Table of net spin moment per atom and Fermi velocity for crystals that contain cobalt

We calculate the net spin moment per atom and Fermi velocity of 13 crystals that contain cobalt with PBEsol, using Quantum ESPRESSO, and collect the results in the table below.

<table>
<tr><th>crystal</th><th>net moment per atom (μB)</th><th>mean Fermi velocity (×10⁵ m/s)</th></tr>
<tr><td>MnCoNi2 (Pmmm)</td><td>0.0</td><td>1.76</td></tr>
<tr><td>MnCoRu2 (P3m1)</td><td>0.2</td><td>3.34</td></tr>
<tr><td>CoCu3 (C2/m)</td><td>0.4</td><td>3.00</td></tr>
<tr><td>CoCu3 (P-6m2)</td><td>0.4</td><td>4.41</td></tr>
<tr><td>TaCoW2 (F-43m)</td><td>0.4</td><td>2.80</td></tr>
<tr><td>Co2AgSn (F-43m)</td><td>0.7</td><td>2.20</td></tr>
<tr><td>CrCo2Si (Heusler)</td><td>1.0</td><td>1.81</td></tr>
<tr><td>CoPd (Pmmn)</td><td>1.1</td><td>2.98</td></tr>
<tr><td>CoPt (C2/m)</td><td>1.1</td><td>3.37</td></tr>
<tr><td>Co3Ir (P-6m2)</td><td>1.3</td><td>2.94</td></tr>
<tr><td>FeCoNi (P3m1)</td><td>1.6</td><td>2.52</td></tr>
<tr><td>FeCo2Ni (P3m1)</td><td>1.6</td><td>3.15</td></tr>
<tr><td>FeCo (Cmme)</td><td>2.1</td><td>2.82</td></tr>
</table>

The Fermi velocity ranges from 1.76 ×10⁵ m/s for MnCoNi2 up to 4.41 ×10⁵ m/s for CoCu3 (P-6m2). This set of crystals shows no clear link between net spin moment per atom and Fermi velocity.